For 15 films that contain silicon, the table gives work function and density of states near the Fermi level. The values come from LDA calculations run in VASP 6.6.1. The calculations start from structures already relaxed with PBEsol.

```
crystal	crystal structure	film	work function (eV)	DOS within 0.2 eV of the Fermi level (states/eV per atom)
LaFeSi(100)	P4/nmm	10.1 Å	3.4	1.295
Ti3VSi2(100)	–	10 Å, V at the surface	4.0	0.932
Hf2TaSi2(100)	–	14 Å, Hf at the surface	4.2	0.721
Ca5Co6Pd4Si10(100)	–	10 Å, Pd at the surface	4.3	0.628
CaCo2Si2(100)	I4/mmm	11.5 Å	4.3	0.585
NbSi2(0001)	P6_222	10.9 Å	4.3	0.776
ZrTiSi4(010)	Amm2	5.4 Å	4.6	0.807
MnSi(001)	P2_13	4.5 Å	4.6	0.733
CoRuSiGe(100)	P2_1	13.9 Å	4.6	0.624
ScCo2Si2(100)	I4/mmm	7.5 Å	4.7	0.683
NbSiAs(100)	P4/nmm	10.4 Å	4.7	0.423
Ni4SiGe(010)	–	10 Å, Ge at the surface	4.9	0.624
PtIrSiGe(010)	P2_1/m	7.2 Å	5.0	0.466
NiPdSi2(010)	Pmn2_1	5.4 Å	5.2	0.657
PtSi(100)	Pnma	5.6 Å	5.3	0.553
```

Of all entries, PtSi(100) has the largest work function (5.3 eV) and LaFeSi(100) the smallest (3.4 eV). Crystals with a larger work function mostly have a lower density of states near the Fermi level. ScCo2Si2(100) and CaCo2Si2(100) go against this: ScCo2Si2(100) has the larger work function of the two (4.7 eV against 4.3 eV), yet its density of states near the Fermi level is higher, 0.683 states/eV per atom against 0.585 states/eV per atom.